Reading a table of density and volume per atom for crystals that contain iodine

We calculated the density and volume per atom of 16 crystals that contain iodine with vdW-DF-cx, running the calculations in SIESTA. The table gathers the results. One column needs no calculation at all: the mean atomic mass comes straight from the formula.

```
crystal                    density (g/cm³)  volume per atom (Å³)  mean atomic mass (u)
GaCuI2Br2 (C2/m)                     5.421                27.920                  91.1
CuAuICl (Pmm2)                       6.535                26.863                 105.7
VMoI6 (P-31m)                        5.540                34.034                 113.5
MgI2 (CdI2 type)                     4.509                34.142                  92.7
Ag3SI (R3)                           6.973                22.984                  96.5
Mg2IBr3 (P3m1)                       3.932                29.226                  69.2
SrPbPI (Pmm2)                        4.327                43.429                 113.2
ScVI6 (P-31m)                        5.000                35.589                 107.2
LaYI2O2 (Imma)                       5.783                24.580                  85.6
GaCuI4 (C2/m)                        5.744                30.879                 106.8
LaY3I4O4 (I4mm)                      5.659                23.897                  81.4
CsSnI3 (cubic perovskite)            4.366                48.102                 126.5
K3LaI6 (Fm-3m)                       3.254                51.924                 101.8
Ni2PI (P-6m2)                        6.807                16.788                  68.8
YI (P-3m1)                           5.242                34.180                 107.9
GeBi2P2I2 (R-3m)                     6.704                28.532                 115.2
```

For volume per atom, the table runs from 16.788 Å³ for Ni2PI up to 51.924 Å³ for K3LaI6. As a rough rule, crystals with a larger volume per atom tend to have a lower density. ScVI6 and Mg2IBr3 run against this tendency. ScVI6 has the larger volume per atom of the two (35.589 Å³ and 29.226 Å³), while its density is higher (5.000 g/cm³ and 3.932 g/cm³). Although ScVI6 has the larger volume per atom, it is the denser of the two. This is because the mean atomic mass of ScVI6 is 107.2 u, compared with 69.2 u for Mg2IBr3. Judging by volume per atom alone, you might expect the trend to hold for GeBi2P2I2 and LaY3I4O4, since GeBi2P2I2 has the larger volume per atom (28.532 Å³ against 23.897 Å³). It does not hold here either: the density of GeBi2P2I2, 6.704 g/cm³, is higher than the 5.659 g/cm³ found for LaY3I4O4. The higher density of GeBi2P2I2 comes from the mass of its atoms. They average 115.2 u, against 81.4 u for LaY3I4O4, and this more than makes up for the larger volume per atom of GeBi2P2I2.